This table records the lattice parameter a and density of states near the Fermi level obtained for 6 crystals with the zinc-blende structure. All values were calculated with PW91 in VASP 6.6.1.

```
crystal  a (Å)  DOS within 0.2 eV of the Fermi level (states/eV per atom)
TaGe      5.85                                                        0.8
WP        5.43                                                        1.5
ZrN       4.97                                                        0.4
HfN       4.91                                                        0.3
TaN       4.76                                                        0.6
VN        4.43                                                        1.1
```

In these results, density of states near the Fermi level and lattice parameter a did not appear to be related in any clear way.